# Calculated volume per atom and density of elemental crystals

The table lists 7 elemental crystals together with their volume per atom and density. All values were calculated with PBEsol+D4 in VASP 6.6.1.

```
crystal	structure	volume per atom (Å³)	density (g/cm³)
K	bcc	69.95	0.93
Cs	hcp	105.42	2.09
Br	Immm	28.45	4.66
I	bcc	31.83	6.62
Ge	Cmmm	17.96	6.71
La	hcp	33.57	6.87
Ta	bcc	17.51	17.16
```

A tendency appears when we sort by the density. As the density becomes higher, the volume per atom mostly becomes smaller. La and Br run against this tendency. Although La has the higher density (6.87 g/cm³, compared with 4.66 g/cm³ for Br), its volume per atom of 33.57 Å³ is larger than the 28.45 Å³ of Br. La has the larger volume per atom. Even so, La is denser than Br. The reason is that its atoms are heavier on average, 139 u against 80 u. Density is mean atomic mass divided by volume per atom, and here the mass wins.